## Volume per atom and density of crystals that contain carbon

Listed below are 11 crystals that contain carbon together with their volume per atom and density, as obtained from calculations with PBE in VASP. Mean atomic masses are also listed. They follow from the formula of each crystal rather than from the calculations.

```
crystal,structure,mean atomic mass (u),volume per atom (Å³),density (g/cm³)
MgC2,rutile,16,13.0,2.06
Al2C3,P-3m1,18,8.6,3.47
NbC4,Im-3m,28,11.9,3.93
WC4,P-43m,46,8.9,8.62
TiNi3C,Pm-3m,47,11.1,7.05
Sn2C3,R-3m,55,16.8,5.40
WCF2,P4/mmm,58,16.3,5.97
Mo2C,Pbcn,68,12.5,9.02
Nb3C,Cu3Au type,73,14.7,8.23
SmGaC,P4mm,77,20.2,6.34
HfC,Pc,95,12.6,12.60
```

Crystals with a higher mean atomic mass tend to have a higher density as well, although the relation is not strict. The trend does not hold for all pairs. The mean atomic mass of WCF2 is higher than that of WC4 (58 u against 46 u), but its density is lower (5.97 g/cm³ against 8.62 g/cm³). Since density is mean atomic mass over volume per atom, heavier atoms can be outweighed by a larger volume per atom. This is the case for WCF2, whose volume per atom of 16.3 Å³ exceeds the 8.9 Å³ of WC4, making WCF2 the less dense of the two. The highest density in the table belongs to HfC (12.60 g/cm³), whereas the lowest density is found for MgC2 (2.06 g/cm³).